Using rVV10 in Quantum ESPRESSO 7.5, we calculated the band gap, mean nearest-neighbour distance and density of 11 crystals of three elements, and the results are collected in the table below. The mean atomic mass needs no calculation of this kind, as it follows from the formula alone.

| crystal | band gap (eV) | mean nearest-neighbour distance (Å) | mean atomic mass (u) | density (g/cm³) |
|---|---|---|---|---|
| SrCaTe2 (P4/mmm) | 1.54 | 3.2835 | 95.72 | 4.487 |
| AlGa2N3 (Fmm2) | 0.94 | 1.8356 | 34.74 | 4.136 |
| Zr2SeS3 (P3m1) | 0.52 | 2.6099 | 59.60 | 4.167 |
| InBiTe3 (Cm) | 0.00 | 3.0383 | 141.32 | 6.832 |
| SiSnTe (P4/nmm) | 0.00 | 2.9639 | 91.46 | 5.718 |
| MoSi2C3 (P3m1) | 0.00 | 1.9320 | 31.36 | 4.516 |
| WMoS6 (Amm2) | 0.00 | 2.2532 | 59.02 | 4.289 |
| In2PN (P-6m2) | 0.00 | 2.3214 | 68.66 | 4.508 |
| Li2CdGe (Heusler) | 0.00 | 2.7989 | 49.73 | 4.892 |
| SiPbSb2 (R3m) | 0.00 | 2.7204 | 119.70 | 5.523 |
| InBSb2 (P3m1) | 0.00 | 2.4714 | 92.29 | 5.695 |

A higher mean atomic mass tends to go with a larger mean nearest-neighbour distance in this table. The trend is not without exceptions. The mean atomic mass of In2PN is higher than that of Li2CdGe, 68.66 u compared with 49.73 u, but the mean nearest-neighbour distance of In2PN is smaller: 2.3214 Å against 2.7989 Å.

Another pair that goes against the trend is SiPbSb2 and SiSnTe. Although SiPbSb2 has a higher mean atomic mass (119.70 u, against 91.46 u for SiSnTe), its mean nearest-neighbour distance is smaller: 2.7204 Å as opposed to 2.9639 Å. Of all the crystals here, SrCaTe2 has the largest mean nearest-neighbour distance, at 3.2835 Å, and AlGa2N3 the smallest mean nearest-neighbour distance, at 1.8356 Å.